We run GPAW 26.7.0 with GLLB-SC on 13 crystals that contain sulfur and report their calculated band gaps in the table. The crystal structures stem from an earlier PBEsol relaxation. The column for mean atomic mass follows directly from each formula and involves no calculation of the crystal.

| crystal | band gap (eV) | mean atomic mass (u) |
|---|---|---|
| SnPb4Se4S (C2/m) | 0.4 | 130 |
| Ge4Te3S (Pm) | 0.4 | 88 |
| Cd2Sn2SeS3 (Cm) | 0.5 | 80 |
| CdS (rock salt) | 0.9 | 72 |
| Pb4TeSe2S (Cm) | 1.0 | 143 |
| Ag3SbS3 (R3c) | 1.2 | 77 |
| CdPb4SeS4 (Cm) | 1.5 | 115 |
| Hf3SnS8 (I-42m) | 2.0 | 76 |
| ScCuS2 (P3m1) | 2.1 | 43 |
| Mg4TeSeS2 (P3m1) | 3.2 | 46 |
| CaZn2SeS2 (Imm2) | 3.6 | 52 |
| SrCaS2 (P4/mmm) | 4.7 | 48 |
| ZnSO4 (F-43m) | 8.0 | 27 |

A larger band gap tends to go with a lower mean atomic mass in this set. Pb4TeSe2S and Ge4Te3S run against this tendency: Pb4TeSe2S has the larger band gap of the two (1.0 eV against 0.4 eV), yet its mean atomic mass, 143 u, is higher than that of Ge4Te3S, 88 u. CdPb4SeS4 and CdS likewise break the pattern. CdPb4SeS4 shows the larger band gap, 1.5 eV compared with 0.9 eV, but its mean atomic mass is higher, at 115 u compared with 72 u for CdS.